## Calculated formation energy, mean nearest-neighbour distance, elastic constant C12 and density of crystals of space group P3m1

Calculations with SIESTA at the LDA level have now been completed for 19 crystals of space group P3m1, and the table gives their formation energy, mean nearest-neighbour distance, elastic constant C12 and density.

```
crystal     formation energy (eV/atom)  mean nearest-neighbour distance (Å)  C12 (GPa)  density (g/cm³)
Ca2PI                            -1.60                                2.866         22            3.224
Mg2PI                            -0.75                                2.539         37            2.957
MgCd2Se3                         -0.73                                2.573         50            5.072
Pb3TeSeS                         -0.57                                3.024         31            8.316
GaInN2                           -0.56                                1.983        110            6.703
NaLi5Bi2                         -0.54                                2.782         13            4.617
ZnCd2Se3                         -0.48                                2.504         54            5.814
MgZnAsI                          -0.48                                2.486         48            4.344
BeCd2Se3                         -0.45                                2.404         46            5.589
CdHgSeS                          -0.44                                2.547         57            6.729
CuAgBr2                          -0.42                                2.446         44            5.706
MgCdHgTe3                        -0.41                                2.780         38            5.994
GeSnSe2S2                        -0.37                                2.571         43            5.361
Zn2PBr                           -0.37                                2.341         58            4.503
Be2PI                            -0.24                                2.173         48            3.793
Al2GaSb2As                       -0.22                                2.546         37            4.614
Ga2InSb3                         -0.09                                2.660         33            5.697
GaInSb2                          -0.08                                2.684         35            5.723
GeTeSe                           -0.05                                2.696         50            6.391
```

At 110 GPa, the elastic constant C12 of GaInN2 is the highest in the set, while NaLi5Bi2 comes lowest with 13 GPa. Looking across the table, elastic constant C12 tends to fall as mean nearest-neighbour distance rises, although the trend is not strict. Against this trend, GeTeSe has a larger mean nearest-neighbour distance than Mg2PI (2.696 Å and 2.539 Å), but its elastic constant C12 of 50 GPa is higher than the 37 GPa of Mg2PI. One more exception appears for CdHgSeS and BeCd2Se3. Even though CdHgSeS has the larger mean nearest-neighbour distance, 2.547 Å versus 2.404 Å for BeCd2Se3, the elastic constant C12 of CdHgSeS is higher, with 57 GPa versus 46 GPa. For Be2PI 48 GPa, Mg2PI 37 GPa, Ca2PI 22 GPa, the elastic constant C12 decreases steadily as one element moves down its group.